**Table: defect formation energy and gap between filled and empty levels for oxygen vacancies**

Each row of the table is one of 11 oxygen vacancies. The defect formation energy and gap between filled and empty levels are given for each. The calculations used PBE and were run in Quantum ESPRESSO.

| crystal | crystal structure | defect | defect formation energy (eV) | gap between filled and empty levels (eV) |
|---|---|---|---|---|
| Ta2O5 | C2/m | O vacancy (site 2 of 3), cell of 27 atoms | 6.082 | 1.263 |
| MgZnO2 | Amm2 | O vacancy (site 6 of 6), cell of 23 atoms | 5.667 | 1.410 |
| MgZnAl4O8 | F-43m | O vacancy (next to 3 Al and 1 Zn), cell of 27 atoms | 5.537 | 2.528 |
| Zr2HfTiO8 | P-42m | O vacancy (4-fold site), cell of 23 atoms | 5.514 | 0.788 |
| TiSiN2O | Cc | O vacancy, cell of 29 atoms | 5.474 | 1.662 |
| SiO2 | Pna2_1 | O vacancy (site 1 of 2), cell of 23 atoms | 4.992 | 5.505 |
| CsInWMoO8 | P3m1 | O vacancy (site 2 of 4), cell of 35 atoms | 4.638 | 1.204 |
| SiGeO4 | I-4 | O vacancy, cell of 29 atoms | 3.756 | 4.277 |
| MgZnH4O4 | – | O vacancy (3-fold site), sheet, cell of 19 atoms | 3.670 | 2.587 |
| SiGe2SnO8 | Cmm2 | O vacancy (next to 1 Ge, 1 Si and 1 Sn), cell of 23 atoms | 3.573 | 1.598 |
| W3MoO12 | Pmm2 | O vacancy (site 1 of 5), cell of 31 atoms | 3.042 | 0.000 |

- In this table, knowing the defect formation energy of a crystal tells you little about its gap between filled and empty levels. The two are not clearly linked.
- Split the table in two. The 4 crystals that contain silicon have a mean gap between filled and empty levels of 3.260 eV. The others have a mean of 1.397 eV.
- Start with the extremes. The O vacancy in SiO2 has the largest gap between filled and empty levels in the table, at 5.505 eV. The O vacancy in W3MoO12 has the smallest, at 0.000 eV.

These are neutral defects. Their energies are given for atoms exchanged with the pure elements.